Crystals that contain nickel: degree of spin polarisation near the Fermi level, density and net spin moment per atom

For 17 crystals that contain nickel, degree of spin polarisation near the Fermi level, density and net spin moment per atom were computed. The method was PBE, and the program was VASP. The table shows the results.

| crystal | degree of spin polarisation (%) | density (g/cm³) | net moment per atom (μB) |
|---|---|---|---|
| Fe5Ni (P-3m1) | 61 | 8.0 | 2.24 |
| MnFeCoNi (P4mm) | 67 | 8.0 | 2.17 |
| Fe2Co3Ni2Pd (Pmm2) | 59 | 9.1 | 1.51 |
| FeCoNi2 (F-43m) | 72 | 8.6 | 1.39 |
| FeNi3 (Pmmn) | 63 | 8.7 | 1.16 |
| TbNi4Si (Cmmm) | 57 | 8.5 | 1.02 |
| MnNi4Pt2Ru (Pmm2) | 4 | 12.5 | 0.99 |
| FeNi3PdPt3 (P-4m2) | 41 | 14.2 | 0.80 |
| FeNi3CuPt3 (P-4m2) | 34 | 14.0 | 0.75 |
| Ni6Pd (R-3) | 80 | 9.4 | 0.61 |
| Ni5Pt (P2/m) | 75 | 11.4 | 0.59 |
| FeCoNi2B2 (Fmm2) | 39 | 7.9 | 0.54 |
| NiPt (P2) | 58 | 15.6 | 0.50 |
| TiNi4W (F-43m) | 6 | 10.4 | 0.31 |
| La2Ga4FeNi (Amm2) | 7 | 6.9 | 0.25 |
| CoNiB (Fmmm) | 25 | 8.2 | 0.22 |
| Fe3NiB4 (Cm) | 21 | 7.0 | 0.21 |

NiPt has the highest density in the table, 15.6 g/cm³. The lowest density belongs to La2Ga4FeNi, with 6.9 g/cm³. No clear link between the density and the degree of spin polarisation near the Fermi level appears here. The crystals that contain platinum number 5. Their density is 13.5 g/cm³ on average, against 8.4 g/cm³ for the others.